**Volume per atom and net spin moment per atom of crystals of space group P6/mmm that contain tin**

Calculations with PBE, run in VASP 6.6.1, provide the volume per atom and net spin moment per atom of the 8 crystals of space group P6/mmm that contain tin in the table below. Unlike the other columns, the mean atomic mass comes from the formula alone, not from the calculations.

```
crystal      volume per atom (Å³)  net moment per atom (μB)  mean atomic mass (u)
ZrMn6Ga2Sn4                 16.68                       0.0                  79.6
LaFe3Sn2                    19.50                       1.0                  90.6
AlNi6Sn6                    16.69                       0.0                  84.0
YNi6Ge2Sn4                  15.92                       0.0                  81.6
LuMn6Sn6                    17.63                       1.0                  93.6
Mn6ZnSn6                    17.90                       1.1                  85.2
ZrMn6Ge2Sn4                 16.40                       0.0                  80.1
HfMn6Sn6                    17.37                       1.0                  93.9
```

In most cases, a crystal with a larger volume per atom also shows a larger net spin moment per atom. The tendency does not hold for LaFe3Sn2 and Mn6ZnSn6. Although LaFe3Sn2 has a larger volume per atom (19.50 Å³ against 17.90 Å³), its net spin moment per atom is smaller than that of Mn6ZnSn6 (1.0 μB against 1.1 μB). The volume per atom ranges from 15.92 Å³ for YNi6Ge2Sn4 to 19.50 Å³ for LaFe3Sn2.